### Debye temperature, elastic constant C11 and volume per atom in crystals of space group P3m1

The table below lists the Debye temperature, elastic constant C11 and volume per atom of 13 crystals of space group P3m1, all calculated with PET-OMat-S in UPET 0.3.1.

```
crystal       elastic Debye temperature (K)  C11 (GPa)  volume per atom (Å³)
Si12SnC3                              556.6        149                  17.1
AlGa2PN2                              533.2        199                  14.3
Co2NiCu                               440.6        298                  11.0
Cd2TeSe                               165.8         58                  33.1
Al2In4Sb3As3                          232.3         81                  30.9
Al5GaSb3As3                           308.9        101                  26.9
InAu2PdSb                             117.1         88                  22.4
Sn2PbTe2Se                            149.0         58                  32.2
MgCd2HgS4                             216.9         77                  25.6
ZrHf2TiC2N2                           533.8        441                  11.7
Si2Ge3Sn3                             263.9         83                  27.3
Cd5HgTe4Se2                           156.9         55                  34.3
FeCo3Pt2                              314.6        347                  12.8
```

There is a general tendency in the table for a larger volume per atom to go along with a lower elastic constant C11. The tendency does not hold everywhere. Compared with MgCd2HgS4, Si2Ge3Sn3 has a larger volume per atom (27.3 Å³ against 25.6 Å³) but a higher elastic constant C11 (83 GPa against 77 GPa). Of all the crystals in the table, Cd5HgTe4Se2 has the largest volume per atom, at 34.3 Å³, and Co2NiCu has the smallest, at 11.0 Å³. Whether every crystal listed here can actually be made is a question these calculations do not answer, and some of them have so far existed only in theory.